### Point defects in crystals that contain nitrogen and their gap between filled and empty levels and maximum shift of a host atom

The gap between filled and empty levels and maximum shift of a host atom of 8 point defects in crystals that contain nitrogen were computed with r2SCAN in the unnamed code. The table collects the results.

<table>
<tr><th>crystal</th><th>crystal structure</th><th>defect</th><th>gap between filled and empty levels (eV)</th><th>max. shift of a host atom (Å)</th></tr>
<tr><td>Ga4P3N</td><td>P-4m2</td><td>P interstitial, cell of 33 atoms</td><td>0.5</td><td>0.942</td></tr>
<tr><td>Si2N2O</td><td>Cmc2_1</td><td>Si interstitial, cell of 41 atoms</td><td>2.7</td><td>0.572</td></tr>
<tr><td>GaAlN2</td><td>R3m</td><td>Ga-on-Al antisite, cell of 28 atoms</td><td>3.1</td><td>0.051</td></tr>
<tr><td>Sc3AlN4</td><td>I4/mmm</td><td>Sc-on-Al antisite, cell of 32 atoms</td><td>0.6</td><td>0.099</td></tr>
<tr><td>Mg2SiSnN4</td><td>Pc</td><td>Mg interstitial, cell of 33 atoms</td><td>1.4</td><td>1.780</td></tr>
<tr><td>Si2Ge3SnN8</td><td>Pm</td><td>N vacancy (site 4 of 8), cell of 27 atoms</td><td>0.0</td><td>0.384</td></tr>
<tr><td>Sc3GaN4</td><td>P4/mmm</td><td>Ga vacancy, cell of 31 atoms</td><td>0.0</td><td>0.206</td></tr>
<tr><td>AlGa3P2N2</td><td>Cm</td><td>H interstitial, cell of 33 atoms</td><td>0.0</td><td>0.603</td></tr>
</table>

At 1.780 Å, the maximum shift of a host atom of the Mg interstitial in Mg2SiSnN4 is the largest in the set. The maximum shift of a host atom of the Ga-on-Al antisite in GaAlN2 is the smallest, at 0.051 Å. No clear relation between the maximum shift of a host atom and the gap between filled and empty levels is apparent in these data.